This entry records density, volume per atom, effective electron mass and formation energy of 15 crystals of space group Cm that contain nitrogen. The values were calculated with PBE, using VASP.

| crystal | density (g/cm³) | volume per atom (Å³) | electron mass (mₑ) | formation energy (eV/atom) |
|---|---|---|---|---|
| Al6GaBN8 | 3.62 | 10.158 | 0.3 | -1.147 |
| GaAlN2 | 4.63 | 11.192 | 0.2 | -0.934 |
| HfGeN2O | 6.14 | 15.974 | 0.5 | -1.295 |
| ScAl4GaN6 | 3.71 | 11.438 | 0.3 | -1.250 |
| ScAl2Ga3N6 | 4.58 | 11.843 | 0.2 | -0.936 |
| Sc2AlGa3N6 | 5.28 | 10.742 | 0.2 | -0.766 |
| YScGa2N4 | 5.76 | 11.858 | 0.2 | -0.827 |
| YGa2InN4 | 6.74 | 12.286 | 0.1 | -0.295 |
| Ga2B3As2N3 | 5.36 | 11.276 | 0.4 | -0.111 |
| InB5N6 | 4.38 | 7.993 | 0.4 | -0.662 |
| AlGaIn3N5 | 6.09 | 13.941 | 0.1 | -0.265 |
| GaInN2 | 6.38 | 13.830 | 0.1 | -0.133 |
| AlGa3In2N6 | 5.89 | 12.920 | 0.1 | -0.395 |
| NaLiSi4N6 | 3.01 | 10.403 | 0.4 | -1.082 |
| LuScIn2N4 | 8.16 | 12.856 | 0.1 | -0.732 |

Of the crystals listed, LuScIn2N4 had the highest density, 8.16 g/cm³, and NaLiSi4N6 the lowest density, 3.01 g/cm³. Where the density was higher, the volume per atom was mostly larger too. Sc2AlGa3N6 and ScAl4GaN6 did not fit the tendency. Sc2AlGa3N6 had the higher density, 5.28 g/cm³ against 3.71 g/cm³, and still the smaller volume per atom, 10.742 Å³ against 11.438 Å³. The density was obtained as mean atomic mass over volume per atom, with mass in u and volume in Å³, and multiplied by 1.6605 to give g/cm³. Crystals that contain indium, 6 in all, averaged 6.27 g/cm³ in density, against 4.68 g/cm³ for the remaining ones. Calculations of this kind do not show whether all of these crystals can be made, and some of them exist only on paper.